Results for the maximum shift of a host atom, outward shift of the neighbours and gap between filled and empty levels of point defects in crystals that contain oxygen

Using the unnamed code and r2SCAN, we determined the maximum shift of a host atom, outward shift of the neighbours and gap between filled and empty levels of 9 point defects in crystals that contain oxygen. The table summarizes these results.

```
crystal	crystal structure	defect	max. shift of a host atom (Å)	mean outward shift of neighbours (Å)	gap between filled and empty levels (eV)
TaNbO5	Pm	Nb-on-Ta antisite, cell of 28 atoms	0.033	0.0	2.25
ScGaCu2O4	P-3m1	Ga-on-Sc antisite, cell of 32 atoms	0.081	-0.1	1.33
LaBi2IO4	P4/mmm	I-on-Bi antisite, cell of 32 atoms	0.092	0.1	2.07
LaCuO2	R-3m	Cu vacancy, −1.5% biaxial strain in the (0001) plane, cell of 27 atoms	0.137	0.1	0.00
MgZnO2	Cmmm	O vacancy (site 1 of 2), cell of 31 atoms	0.211	-0.1	2.39
MgZn2O3	P6_3mc	Mg vacancy, cell of 47 atoms	0.234	0.2	0.00
MgIn2O4	spinel	O vacancy, cell of 27 atoms	0.272	0.0	1.34
MnAl2O4	spinel	Al vacancy, cell of 55 atoms	0.289	0.3	0.00
SiGe2SnO8	P1	O vacancy (site 2 of 8), cell of 35 atoms	0.732	-0.3	3.87
```

Across the table, the outward shift of the neighbours mostly decreased where the gap between filled and empty levels increased. One deviation concerned the Nb-on-Ta antisite in TaNbO5 and the Ga-on-Sc antisite in ScGaCu2O4. Although the Nb-on-Ta antisite in TaNbO5 had the larger gap between filled and empty levels, with 2.25 eV against 1.33 eV, its outward shift of the neighbours (0.0 Å) was larger than that of the Ga-on-Sc antisite in ScGaCu2O4 (-0.1 Å).